Calculated values: surface energy, electron affinity and band gap of films that contain zinc

This table covers 10 films that contain zinc. Their surface energy, electron affinity and band gap were obtained from calculations with LDA in Quantum ESPRESSO.

```
crystal           crystal structure    film  surface energy (J/m²)  electron affinity (eV)  band gap (eV)
ZnCdO2(11-20)                   R3m   5.0 Å                    1.0                     4.9          1.022
ZnSiN2(11-20)                   R3m   9.1 Å                    1.4                     4.4          1.233
ZnS(10-10)                   P6_3mc   7.5 Å                    1.0                     4.3          0.945
ZnCdSe2(11-20)                  R3m   6.1 Å                    0.5                     4.2          1.571
ZnCd2Hg3Te6(010)                 Cm   6.7 Å                    0.3                     4.1          1.338
ZnTe(110)               zinc blende   6.4 Å                    0.5                     4.0          1.286
ZnCd2Te2S(010)                 Imm2   4.3 Å                    0.4                     4.0          1.187
Zn3SeS2(010)                     Cc  11.4 Å                    0.6                     3.9          2.134
Zn2AsBr(11-20)                  R3m   4.1 Å                    0.3                     3.6          2.325
MgZnSe2(11-20)                  R3m   4.0 Å                    0.5                     3.6          2.656
```

As the electron affinity increases, the band gap tends to decrease. One departure from the trend concerns ZnCdSe2(11-20) and ZnCd2Te2S(010). The electron affinity is 4.2 eV for ZnCdSe2(11-20) and 4.0 eV for ZnCd2Te2S(010), while the band gap is 1.571 eV and 1.187 eV respectively, so the band gap of ZnCdSe2(11-20) is larger. The 4 crystals that contain cadmium have a mean electron affinity of 4.3 eV. For the others, the mean is 4.0 eV.